This table collects 10 films with (101) faces together with their surface energy and mean nearest-neighbour distance. The values come from calculations with PET-OMAD-S, run in UPET.

| crystal | crystal structure | film | surface energy (J/m²) | mean nearest-neighbour distance (Å) |
|---|---|---|---|---|
| Sr2Cu6P5(101) | I4/mmm | 12.2 Å | 0.90 | 2.4204 |
| YTi2Ga4(101) | I4/mmm | 4.2 Å | 1.42 | 2.6111 |
| TlS(101) | I4/mcm | 5.1 Å | 0.23 | 2.6551 |
| BaZn2As2(101) | I4/mmm | 11.7 Å | 0.60 | 2.6639 |
| LaZnPO(101) | P4/nmm | 10.9 Å | 0.66 | 2.3588 |
| Hf2Ge(101) | I4/mcm | 4.1 Å | 2.01 | 2.7689 |
| RbInTe2(101) | I4/mcm | 11.3 Å | 0.31 | 2.9627 |
| TiSb2(101) | I4/mcm | 6.5 Å | 1.00 | 2.7694 |
| TiCu(101) | P4/nmm | 13.8 Å | 2.32 | 2.5427 |
| CuIr2(101) | I4/mcm | 8.8 Å | 1.67 | 2.4604 |

The surface energy does not follow the mean nearest-neighbour distance in any clear way for these crystals. The largest mean nearest-neighbour distance belongs to RbInTe2(101) (2.9627 Å), and the smallest to LaZnPO(101) (2.3588 Å). Hf2Ge(101) and TiSb2(101) have nearly the same mean nearest-neighbour distance (2.7689 Å and 2.7694 Å), but clearly different values of the surface energy: 2.01 J/m² and 1.00 J/m².